### Minimum direct gap and effective electron mass across sheets that contain zirconium

Table below has 6 sheets that contain zirconium. Columns: minimum direct gap and effective electron mass. All values calculated with LDA in SIESTA.

| crystal | form | minimum direct gap (eV) | electron mass (mₑ) |
|---|---|---|---|
| ZrNCl | single layer | 2.1 | 0.59 |
| ZrBrN | single layer | 1.7 | 0.28 |
| ZrIN | 2 layers | 1.1 | 0.25 |
| ZrSn2S6 | 2 layers | 1.1 | 0.81 |
| ZrMo2O8 | single layer | 3.2 | 0.62 |
| ZrS2 | 2 layers | 1.5 | 0.44 |

Sorting by effective electron mass says little about minimum direct gap here.